### Effective electron mass, lattice parameter a and density for a set of crystals of space group P3m1

The following table gathers 8 crystals of space group P3m1, together with their effective electron mass, lattice parameter a and density as calculated at the MS2 level in GPAW.

\begin{tabular}{lrrr}
\hline
crystal & electron mass (mₑ) & a (Å) & density (g/cm³) \\
\hline
InBN2 & 0.17 & 3.03 & 6.17 \\
GaAlN2 & 0.23 & 3.17 & 4.64 \\
AlB2AsP2 & 0.38 & 3.46 & 3.40 \\
GaBP2 & 0.32 & 3.51 & 3.71 \\
Al3AsP2 & 0.33 & 3.92 & 2.83 \\
Al3As2P & 0.33 & 3.97 & 3.28 \\
AlInP2 & 0.36 & 4.01 & 3.68 \\
SrGaSiH & 0.28 & 4.18 & 4.11 \\
\hline
\end{tabular}

Of all the crystals here, AlB2AsP2 has the largest effective electron mass (0.38 mₑ), while InBN2 has the smallest (0.17 mₑ). Crystals with a larger effective electron mass tend to have a lower density. You can see an exception in AlB2AsP2 and Al3AsP2: AlB2AsP2 has the larger effective electron mass of the two, 0.38 mₑ compared with 0.33 mₑ, and still its density (3.40 g/cm³) is higher than that of Al3AsP2 (2.83 g/cm³). A mean effective electron mass of 0.34 mₑ is found for the 5 crystals that contain phosphorus, against 0.23 mₑ for all the others.